# Computed mean nearest-neighbour distance and band gap for a set of crystals of space group Fm-3m

Listed below are the mean nearest-neighbour distance and band gap of 6 crystals of space group Fm-3m, as obtained from calculations at the PBEsol level with Quantum ESPRESSO 7.5. It should be added that the mean atomic mass follows from the formula alone and is not an outcome of the calculations. With PBEsol, calculated band gaps tend to fall below the measured values.

```
crystal    mean atomic mass (u)  mean nearest-neighbour distance (Å)  band gap (eV)
Sr2MgWO6                   47.9                               2.0977          2.919
NaLaTi2O6                  35.4                               2.0897          1.795
Ca2NiWO6                   41.9                               2.0767          0.742
TaAu3                     193.0                               2.8002          0.000
SrIrPb2O6                  79.0                               2.1521          0.000
LaNi2PbS6                  65.6                               2.4323          0.000
```

- Of all entries, TaAu3 has the largest mean nearest-neighbour distance and Ca2NiWO6 the smallest mean nearest-neighbour distance, at 2.8002 Å and 2.0767 Å respectively.
- On the whole, a larger mean nearest-neighbour distance is accompanied by a higher mean atomic mass.
- An exception is NaLaTi2O6. Its mean nearest-neighbour distance (2.0897 Å) is larger than that of Ca2NiWO6 (2.0767 Å), yet its mean atomic mass, 35.4 u, is lower than the 41.9 u of Ca2NiWO6.